**Mean nearest-neighbour distance, density of states near the Fermi level and density, computed for crystals that contain niobium**

Unnamed-code calculations with rVV10 supplied the mean nearest-neighbour distance, density of states near the Fermi level and density of the 9 crystals that contain niobium tabulated below.

| crystal | structure | mean nearest-neighbour distance (Å) | DOS within 0.2 eV of the Fermi level (states/eV per atom) | density (g/cm³) |
|---|---|---|---|---|
| Nb3GeSnC3 | P3m1 | 2.20 | 0.5 | 5.92 |
| NbSi2C3 | P3m1 | 1.87 | 0.4 | 4.56 |
| NbW2S6 | Cm | 2.44 | 0.3 | 6.37 |
| NbTe2 | P6_3/mmc | 2.84 | 1.1 | 6.82 |
| TaNbTeSe3 | P3m1 | 2.67 | 1.0 | 7.27 |
| NbPt2S6 | C2/m | 2.44 | 0.6 | 6.03 |
| TiNbN2 | P4/mmm | 2.18 | 0.5 | 6.68 |
| NbMoTe4 | Cm | 2.78 | 0.6 | 7.15 |
| NbVS4 | P-6m2 | 2.45 | 0.6 | 3.94 |

- A larger mean nearest-neighbour distance goes, on the whole, with a higher density of states near the Fermi level.
- Against the trend, NbW2S6 combines a larger mean nearest-neighbour distance than TiNbN2 (2.44 Å versus 2.18 Å) with a lower density of states near the Fermi level (0.3 states/eV per atom versus 0.5 states/eV per atom).
- A mean density of states near the Fermi level of 0.9 states/eV per atom holds for the 3 crystals that contain tellurium. For the remaining crystals it is 0.5 states/eV per atom.
- Between NbW2S6, at 0.3 states/eV per atom, and NbTe2, at 1.1 states/eV per atom, lie all other densities of states near the Fermi level of the table.